We calculate the work function and maximum atomic spin moment of 8 films that contain cobalt. We use vdW-DF-C09 and run the calculations in SIESTA. The table below shows the results. The crystal structures come from an earlier relaxation with PBE.

\begin{tabular}{lrrrr}
\hline
crystal & crystal structure & film & work function (eV) & max. spin moment of an atom (μB) \\
\hline
Fe2Co2Ni(001) & C2/m & 16.4 Å & 4.0 & 3.0 \\
Fe2Co5(0001) & – & 14 Å, Fe at the surface & 4.9 & 2.6 \\
CoRh(10-10) & R-3m & 6.1 Å & 4.6 & 2.0 \\
Co6Pd(100) & C2/m & 12.6 Å & 4.4 & 1.9 \\
Co2Cu4Ag(100) & C2/m & 5.3 Å & 4.7 & 1.8 \\
Co5Ag2(0001) & – & 14 Å, Ag at the surface & 4.9 & 1.6 \\
Co2Ru(0001) & CdI2 type & 18.7 Å & 4.9 & 1.5 \\
LaCoSi(100) & P4/nmm & 6.1 Å & 2.6 & 0.0 \\
\hline
\end{tabular}

LaCoSi(100) shows the smallest maximum atomic spin moment, 0.0 μB. Fe2Co2Ni(001) shows the largest, 3.0 μB. We find no clear link between the work function and the maximum atomic spin moment in these crystals.